Results for crystals of space group C2: minimum optical phonon frequency, volume per atom, shear modulus and formation energy

With MACE 0.3.16, the minimum optical phonon frequency, volume per atom, shear modulus and formation energy were computed at the MACE-MPA-0 level for 11 crystals of space group C2, which are collected in the following table.

\begin{tabular}{lrrrr}
\hline
crystal & min. optical phonon at Γ (cm⁻¹) & volume per atom (Å³) & shear modulus (GPa) & formation energy (eV/atom) \\
\hline
SnC3O8 & 117 & 9.896 & 53 & -1.15 \\
TaNb3N4 & 135 & 10.972 & 156 & -0.99 \\
LuB3O6 & 119 & 12.560 & 24 & -2.93 \\
Sn3CO8 & 65 & 12.912 & 42 & -1.52 \\
Lu2TaNbO8 & 100 & 12.075 & 70 & -3.38 \\
Ta2NbSi4Ge2 & 114 & 15.041 & 134 & -0.41 \\
CoNi3Pd2 & 65 & 12.625 & 66 & 0.08 \\
CdSi2PbO7 & 60 & 13.102 & 48 & -2.10 \\
GaIn10Sn & 21 & 26.701 & 2 & 0.02 \\
ZrTiSi3Ge & 125 & 15.705 & 87 & -0.48 \\
Li6HS2I & 29 & 18.395 & 13 & -1.03 \\
\hline
\end{tabular}

The minimum optical phonon frequency ranges from 21 cm⁻¹ for GaIn10Sn to 135 cm⁻¹ for TaNb3N4. The minimum optical phonon frequency and the shear modulus largely increase together: the higher the shear modulus, the higher the minimum optical phonon frequency in most cases. One deviation is found for CoNi3Pd2 and LuB3O6. The shear modulus is 66 GPa for CoNi3Pd2 and 24 GPa for LuB3O6, while the minimum optical phonon frequency is 65 cm⁻¹ and 119 cm⁻¹, so the minimum optical phonon frequency of CoNi3Pd2 is lower despite its higher shear modulus. The 3 crystals that contain niobium have a mean minimum optical phonon frequency of 116 cm⁻¹, the remaining ones a mean of 75 cm⁻¹.